**Minimum direct gap and volume per atom across crystals that contain germanium**

Here we give the minimum direct gap and volume per atom for 7 crystals that contain germanium. These are calculated values, obtained with r2SCAN+rVV10 in the unnamed plane-wave code.

```
crystal                minimum direct gap (eV)  volume per atom (Å³)
InGeSbS4 (R3m)                           0.269                  22.8
SiGe2Pb3C6 (P31m)                        0.641                  14.6
InGeBi3Te7 (P3m1)                        0.905                  32.8
Si3Ge (R3m)                              1.454                  20.6
HfNiGe (half-Heusler)                    1.535                  16.3
BaGeO3 (R32)                             1.778                  13.9
ThGeO4 (I4_1/amd)                        4.841                  14.3
```

There is a general trend for the volume per atom to fall as the minimum direct gap rises, although it does not hold for every crystal. Si3Ge goes against the trend when set beside SiGe2Pb3C6. Its minimum direct gap is larger, 1.454 eV against 0.641 eV, while its volume per atom is larger, 20.6 Å³ against 14.6 Å³. InGeSbS4 and ThGeO4 mark the lower and upper limits of the minimum direct gap, with 0.269 eV and 4.841 eV respectively.